The table lists minimum direct gap, Poisson's ratio and shear modulus for 11 crystals that contain niobium. All values were calculated with r2SCAN in the unnamed plane-wave code.

```
crystal                    minimum direct gap (eV)  Poisson's ratio  shear modulus (GPa)
Li2NbVO6 (R-3)                                1.67            0.212                111.2
Li2NbBiO6 (R-3)                               2.19            0.242                 84.5
NaNbO3 (cubic perovskite)                     2.88            0.263                112.2
NaNbO3 (R3c)                                  3.33            0.308                 52.3
ScNbO4 (P2/c)                                 4.04            0.330                 69.3
LiNbO3 (R3c)                                  4.08            0.260                 66.9
LuNbO4 (P2/c)                                 4.08            0.318                 69.1
YNbO4 (P2/c)                                  4.19            0.310                 70.3
YNbO4 (C2/c)                                  4.31            0.315                 63.5
LaNbO4 (C2/c)                                 4.40            0.331                 38.7
MgNb2O6 (C2/m)                                4.41            0.310                 50.3
```

The minimum direct gap of MgNb2O6 is 4.41 eV, the largest here. The minimum direct gap of Li2NbVO6 is 1.67 eV, the smallest here. A larger minimum direct gap mostly goes with a lower shear modulus in this table. YNbO4 (P2/c) goes against this: its minimum direct gap is larger than that of NaNbO3 (R3c) (4.19 eV against 3.33 eV), yet its shear modulus is higher (70.3 GPa against 52.3 GPa). Mean minimum direct gap: 2.65 eV for the 3 crystals that contain lithium, 3.96 eV for the rest.